### Overview of mean nearest-neighbour distance, estimated Vickers hardness and transverse speed of sound in crystals of three elements

For 10 crystals of three elements, the mean nearest-neighbour distance, estimated Vickers hardness and transverse speed of sound were calculated with MACE-MPA-0+D3(BJ) using MACE, and the results are given below.

\begin{tabular}{lrrrr}
\hline
crystal & structure & mean nearest-neighbour distance (Å) & estimated Vickers hardness (GPa) & transverse speed of sound (km/s) \\
\hline
GaInSb2 & P3m1 & 2.70 & 3 & 2.0 \\
GaAlSb2 & P3m1 & 2.65 & 4 & 2.3 \\
GaIn4As5 & R3m & 2.59 & 3 & 2.0 \\
Al4As3P & Pmm2 & 2.41 & 6 & 3.3 \\
Ga4AsP3 & Amm2 & 2.37 & 6 & 3.0 \\
Al8AsP7 & Cm & 2.36 & 6 & 4.1 \\
GaBP2 & P3m1 & 2.06 & 7 & 3.5 \\
SiSn3C4 & P-43m & 2.02 & 10 & 3.3 \\
Ge3Sn3N8 & Imm2 & 2.00 & 15 & 3.8 \\
GaB3N4 & P-43m & 1.64 & 30 & 6.6 \\
\hline
\end{tabular}

The mean nearest-neighbour distance generally runs against the transverse speed of sound: a higher transverse speed of sound mostly comes with a smaller mean nearest-neighbour distance. Against this tendency, Al8AsP7 combines a higher transverse speed of sound than SiSn3C4 (4.1 km/s against 3.3 km/s) with a mean nearest-neighbour distance that is larger (2.36 Å against 2.02 Å).